## Crystals of space group R3m, with Poisson's ratio and maximum zone-centre phonon frequency without LO shift

We calculated the Poisson's ratio and maximum zone-centre phonon frequency without LO shift of 10 crystals of space group R3m with MACE-MPA-0, using MACE. The table collects the results. Unlike the other columns, the mean atomic mass is taken from the formula alone.

```
crystal	Poisson's ratio	mean atomic mass (u)	max. phonon at Γ, no LO shift (cm⁻¹)
Co2NiRu	0.28	69.41	231.38
Al3In2As3P2	0.32	59.73	420.58
MgAlGaSe4	0.32	62.41	339.77
Si2Ge5Sn3	0.32	77.54	377.40
HfWGeC	0.33	111.74	482.41
Al4Sb3As3P4	0.33	58.70	434.22
ZnHgSeS	0.34	94.25	272.17
Zr3Sn2Pb5O15	0.35	71.48	741.35
MgSiSeC	0.37	35.84	763.87
Nb2Si3C5	0.41	33.01	768.88
```

Crystals with a higher Poisson's ratio mostly have a higher maximum zone-centre phonon frequency without LO shift too. ZnHgSeS and Al3In2As3P2 go against this. ZnHgSeS has the higher Poisson's ratio, 0.34 to 0.32, while its maximum zone-centre phonon frequency without LO shift of 272.17 cm⁻¹ is lower than the 420.58 cm⁻¹ of Al3In2As3P2. Of the crystals here, 3 contain carbon. The maximum zone-centre phonon frequency without LO shift averages 671.72 cm⁻¹ among them and 402.41 cm⁻¹ among the rest.